Crystals of space group I4mm that contain oxygen: effective hole mass and lattice parameter a

We ran LDA calculations in CP2K 2026.2 for 6 crystals of space group I4mm that contain oxygen and report their effective hole mass and lattice parameter a in the following table.

```
crystal    hole mass (mₑ)  a (Å)
ZnSnO2                0.5  3.754
MgSn2PbO4             1.3  5.403
TiSnPb2O6             0.6  5.587
CaLaScO4              1.3  4.093
ZrTiGe2O6             0.6  5.370
ZrTiSn2O6             0.4  5.554
```

For these crystals, knowing the lattice parameter a tells you little about the effective hole mass. Although the lattice parameter a of MgSn2PbO4 (5.403 Å) is close to that of ZrTiGe2O6 (5.370 Å), their effective hole mass differs clearly, 1.3 mₑ for MgSn2PbO4 and 0.6 mₑ for ZrTiGe2O6. Of all entries, TiSnPb2O6 has the largest lattice parameter a (5.587 Å), while ZnSnO2 has the smallest (3.754 Å).